I used VASP with PBE to calculate the surface energy and mean nearest-neighbour distance of the 9 films with (010) faces in this table.

\begin{tabular}{lrrrr}
\hline
crystal & crystal structure & film & surface energy (J/m²) & mean nearest-neighbour distance (Å) \\
\hline
Al2InSb3(010) & Imm2 & 20.2 Å & 0.53 & 2.717 \\
AlGaInAs3(010) & Cm & 8.3 Å & 0.54 & 2.501 \\
Ba2InBi(010) & Amm2 & 8.0 Å & 0.55 & 3.353 \\
AlGa3As2P2(010) & Cm & 9.9 Å & 0.67 & 2.391 \\
PdSn(010) & Pnma & 4.0 Å & 0.83 & 2.718 \\
Al2NiAg(010) & C2/m & 8.5 Å & 1.25 & 2.538 \\
NiPtGe2(010) & Pmc2\_1 & 6.1 Å & 1.52 & 2.425 \\
CoNiSi2(010) & Pmc2\_1 & 5.8 Å & 2.92 & 2.232 \\
Ta3CN2(010) & Amm2 & 18.5 Å & 3.04 & 2.078 \\
\hline
\end{tabular}

Of all entries, Ba2InBi(010) comes out with the largest mean nearest-neighbour distance (3.353 Å). The smallest mean nearest-neighbour distance is that of Ta3CN2(010), at 2.078 Å. On the whole, the surface energy is lower where the mean nearest-neighbour distance is larger. I note PdSn(010) against AlGaInAs3(010) as an exception: the mean nearest-neighbour distance is 2.718 Å vs. 2.501 Å, so the mean nearest-neighbour distance of PdSn(010) is larger, while its surface energy, 0.83 J/m², is higher than the 0.54 J/m² I get for AlGaInAs3(010).